**Surface energy and mean nearest-neighbour distance across films with (100) faces**

For 12 films with (100) faces, I ran MACE-MPA-0 calculations in MACE and collected the surface energy and mean nearest-neighbour distance in the table below.

```
crystal          crystal structure    film  surface energy (J/m²)  mean nearest-neighbour distance (Å)
AlGa2N3(100)                Cmc2_1   9.5 Å                   1.60                               1.8918
MgTa2O6(100)              P4_2/mnm   4.7 Å                   0.96                               1.8981
Zn2GeSn2O8(100)               C2/m   5.2 Å                   0.27                               1.9612
ZrO2(100)                 P4_2/nmc  10.8 Å                   0.81                               2.0593
Sr4CoCuN4(100)                C2/m  18.6 Å                   0.58                               2.1037
YSc4N5(100)                   C2/m   9.3 Å                   2.55                               2.1170
ZrHf5N6(100)                  C2/m  20.3 Å                   1.41                               2.2296
TiNiSi(100)                 P4/nmm   3.6 Å                   2.24                               2.3572
Fe2Ni3(100)                   C2/m   3.6 Å                   2.06                               2.4335
Ni6Pt(100)                    C2/m   5.0 Å                   2.48                               2.4414
CaBe2Ge2(100)               P4/nmm   8.1 Å                   0.80                               2.4740
La2InNi2(100)               P4/mbm   7.5 Å                   0.94                               2.6489
```

Sorting by mean nearest-neighbour distance does not put the surface energy in any recognizable order. Compare Sr4CoCuN4(100) and YSc4N5(100): almost equal in mean nearest-neighbour distance (2.1037 Å vs. 2.1170 Å), yet the surface energy differs clearly (0.58 J/m² vs. 2.55 J/m²). La2InNi2(100) has the largest mean nearest-neighbour distance in the table at 2.6489 Å, and AlGa2N3(100) the smallest mean nearest-neighbour distance at 1.8918 Å.